### Table of mean nearest-neighbour distance, density of states near the Fermi level and Fermi velocity for crystals with the zinc-blende structure

The table lists the mean nearest-neighbour distance, density of states near the Fermi level and Fermi velocity of 13 crystals with the zinc-blende structure. All values come from calculations with PBE in VASP.

| crystal | mean nearest-neighbour distance (Å) | DOS within 0.2 eV of the Fermi level (states/eV per atom) | mean Fermi velocity (×10⁵ m/s) |
|---|---|---|---|
| TcN | 1.978 | 0.62 | 2.396 |
| TaAs | 2.514 | 1.22 | 2.784 |
| MoN | 2.013 | 1.08 | 3.723 |
| CrP | 2.294 | 0.58 | 4.015 |
| TlSe | 2.921 | 0.68 | 4.218 |
| WC | 2.036 | 0.52 | 4.469 |
| WN | 2.021 | 0.95 | 4.701 |
| CoN | 1.839 | 0.74 | 4.897 |
| CoSi | 2.202 | 0.52 | 5.639 |
| TaC | 2.093 | 0.36 | 6.882 |
| GaGe | 2.510 | 0.61 | 7.266 |
| HfN | 2.125 | 0.33 | 7.361 |
| PdSi | 2.360 | 0.45 | 9.556 |

In most pairs of crystals, the one with the higher Fermi velocity has the lower density of states near the Fermi level. Compared with CrP, CoN has a higher Fermi velocity (4.897 ×10⁵ m/s against 4.015 ×10⁵ m/s) and still a density of states near the Fermi level that is higher (0.74 states/eV per atom against 0.58 states/eV per atom). Another exception appears with TcN and WN. Although WN has the higher Fermi velocity, 4.701 ×10⁵ m/s compared with 2.396 ×10⁵ m/s for TcN, its density of states near the Fermi level of 0.95 states/eV per atom is higher than that of TcN, which is 0.62 states/eV per atom. The table places PdSi at the top in Fermi velocity with 9.556 ×10⁵ m/s and TcN at the bottom with 2.396 ×10⁵ m/s.